The table lists the densities of 12 crystals of space group Immm, calculated with PET-OMat-S in UPET 0.3.1. The mean atomic mass column follows directly from each formula and was not calculated.

```
crystal    density (g/cm³)  mean atomic mass (u)
TiSn3O8                6.1                    44
InSb                   7.0                   118
Ag2Mo                 10.3                   104
Ga2Co3Ge2              8.2                    66
Ti3SnO8                4.8                    33
Sr2CuO3                5.3                    48
Ba2Bi3                 7.5                   180
Hf2TiN3               11.2                    74
Ca2CuO3                4.1                    32
Ba2CuO3                6.1                    64
HfSn3O8                7.2                    55
TiNb3O8                5.3                    38
```

The density of Hf2TiN3 is the highest in the table, at 11.2 g/cm³, and that of Ca2CuO3 the lowest, at 4.1 g/cm³. The density and the mean atomic mass broadly move together: crystals with a higher density generally have a higher mean atomic mass. Ga2Co3Ge2 and InSb run against this: Ga2Co3Ge2 has the higher density (8.2 g/cm³ against 7.0 g/cm³), yet its mean atomic mass is lower, 66 u against 118 u. The larger volume per atom of InSb (28.191 Å³, against 13.410 Å³ for Ga2Co3Ge2) fully accounts for its lower density, even though its atoms are heavier. Density is simply mean atomic mass over volume per atom.